# Crystals that contain ruthenium: maximum zone-centre phonon frequency without LO shift, density of states near the Fermi level and volume per atom

The table below lists the maximum zone-centre phonon frequency without LO shift, density of states near the Fermi level and volume per atom of 7 crystals that contain ruthenium, calculated with RPBE in SIESTA.

| crystal | structure | max. phonon at Γ, no LO shift (cm⁻¹) | DOS within 0.2 eV of the Fermi level (states/eV per atom) | volume per atom (Å³) |
|---|---|---|---|---|
| RuO2 | rutile | 667.00 | 0.592 | 10.9 |
| RuSi | CsCl type | 216.34 | 0.132 | 12.9 |
| NiPtRu2 | P4/mmm | 207.65 | 1.796 | 13.9 |
| RuMo | P4/mmm | 203.31 | 1.113 | 15.1 |
| RuW | P4/mmm | 203.00 | 1.021 | 15.3 |
| TaRu | P4/mmm | 143.74 | 1.016 | 16.3 |
| NbRu | P4/mmm | 147.62 | 1.236 | 16.3 |

Taken as a whole, the table shows a tendency for the maximum zone-centre phonon frequency without LO shift to be lower in crystals whose volume per atom is larger. The maximum zone-centre phonon frequency without LO shift is highest for RuO2 and lowest for TaRu, with values of 667.00 cm⁻¹ and 143.74 cm⁻¹.